**Calculated substitution energy, change in volume per atom, distance to the site's neighbours and density of states near the Fermi level of antimony-doped crystals**

Calculated values of substitution energy, change in volume per atom, distance to the site's neighbours and density of states near the Fermi level are given below for 8 antimony-doped crystals. All were obtained with r2SCAN in the unnamed plane-wave code.

```
crystal     crystal structure                      defect  substitution energy (eV)  change in volume (%)  mean distance to neighbours (Å)  DOS within 0.4 eV of the Fermi level (states/eV per atom)
La5Pb3               P6_3/mcm  Sb-doped, cell of 32 atoms                    −1.120                 −0.62                             3.60                                                        0.9
Nb4As3P                    Cm  Sb-doped, cell of 48 atoms                     2.313                  1.34                             2.70                                                        0.2
Ta2SiGe                  Imm2  Sb-doped, cell of 32 atoms                     1.398                  1.85                             2.95                                                        0.4
Fe                        fcc  Sb-doped, cell of 27 atoms                     0.586                  1.86                             2.64                                                        0.8
Al                        fcc  Sb-doped, cell of 36 atoms                     1.268                  2.10                             2.93                                                        0.4
Ge7Pb                    Pmm2  Sb-doped, cell of 32 atoms                     0.535                  2.30                             2.77                                                        0.1
Ta2NbN3                 P-62c  Sb-doped, cell of 36 atoms                     7.092                  2.35                             2.34                                                        0.1
Si4GeSn2C5                 Cm  Sb-doped, cell of 36 atoms                     3.466                  2.82                             2.18                                                        0.1
```

The distance to the site's neighbours and the change in volume per atom tend to move in opposite directions, a larger distance to the site's neighbours usually being accompanied by a smaller change in volume per atom. One departure from this is found for Sb-doped Al compared with Sb-doped Nb4As3P. The distance to the site's neighbours is larger for Sb-doped Al (2.93 Å against 2.70 Å), but the change in volume per atom is larger (2.10 % against 1.34 %). The distance to the site's neighbours is largest for Sb-doped La5Pb3, with 3.60 Å, and smallest for Sb-doped Si4GeSn2C5, with 2.18 Å.